### A look at the surface energy and mean nearest-neighbour distance of films that contain niobium

Using MACE and MACE-MPA-0, I worked out the surface energy and mean nearest-neighbour distance of 10 films that contain niobium. The results are gathered in the table.

```
crystal,crystal structure,film,surface energy (J/m²),mean nearest-neighbour distance (Å)
NbW2Mo2(010),Fmmm,4.5 Å,2.7,2.622
TiNbSi2Ge2(100),C2,6.5 Å,1.7,2.596
Nb2MnSi6(001),C222,13.1 Å,2.0,2.529
NbCo3(0001),P6_3/mmc,8.3 Å,2.2,2.500
TiTa2Nb2N5(100),C2/m,6.9 Å,1.4,2.079
NbMnC2(10-10),P6_3/mmc,9.8 Å,1.1,1.965
NbInO4(001),P2/c,7.8 Å,1.1,1.964
NbNO(001),P2_1/c,7.7 Å,1.1,1.941
NbAlO4(010),Cmmm,9.9 Å,0.4,1.926
LiNbO3(10-11),R-3,4.3 Å,0.7,1.891
```

NbW2Mo2(010) has the largest mean nearest-neighbour distance here (2.622 Å), while LiNbO3(10-11) sits at the other end with 1.891 Å. I see a general tendency for the mean nearest-neighbour distance to be larger when the surface energy is higher. It is a tendency, not a law. The rule does not hold for NbCo3(0001) compared with TiNbSi2Ge2(100). Its surface energy is higher (2.2 J/m² versus 1.7 J/m²), but its mean nearest-neighbour distance is smaller (2.500 Å versus 2.596 Å).